# Calculated band gaps for crystals of space group I-4 that contain oxygen

This table holds calculated values of the band gaps for 13 crystals of space group I-4 that contain oxygen. The calculations were done in VASP 6.6.1 at the HSE06 level. The crystal structures used here had been relaxed beforehand with PBEsol. The mean atomic mass follows from the formula and does not depend on the calculations.

```
crystal     mean atomic mass (u)  band gap (eV)
BeSO4                      17.51           9.04
MgSO4                      20.06           7.43
ZrHfSi2O8                  37.82           6.19
ZrHfSiGeO8                 41.54           6.16
BaSrHfSnO6                 61.81           5.81
BaSrWMoO8                  52.73           5.52
ScTaGe2O8                  41.60           5.15
ZrHfTiSiO8                 39.47           4.87
BaW2PbO8                   70.02           4.77
BaCdWMoO8                  54.79           4.18
WMoPb2O8                   68.52           3.82
SrCaTiPbO6                 47.88           3.17
NaAuRe2O8                  60.03           2.46
```

Crystals with a higher mean atomic mass mostly have a smaller band gap, although this is a tendency rather than a strict rule. Not every pair follows this. Although BaSrHfSnO6 has a higher mean atomic mass than SrCaTiPbO6 (61.81 u against 47.88 u), its band gap is larger (5.81 eV against 3.17 eV). A similar case involves BaW2PbO8 and NaAuRe2O8. Comparing the two, BaW2PbO8 has the higher mean atomic mass at 70.02 u, whereas NaAuRe2O8 has 60.03 u. Even so, the band gap of BaW2PbO8 is larger than that of NaAuRe2O8, 4.77 eV against 2.46 eV. Among these crystals, BeSO4 has the largest band gap, at 9.04 eV, and NaAuRe2O8 the smallest band gap, at 2.46 eV. If we separate out the 3 crystals that contain lead, their band gap averages 3.92 eV. For the rest, the average is 5.68 eV.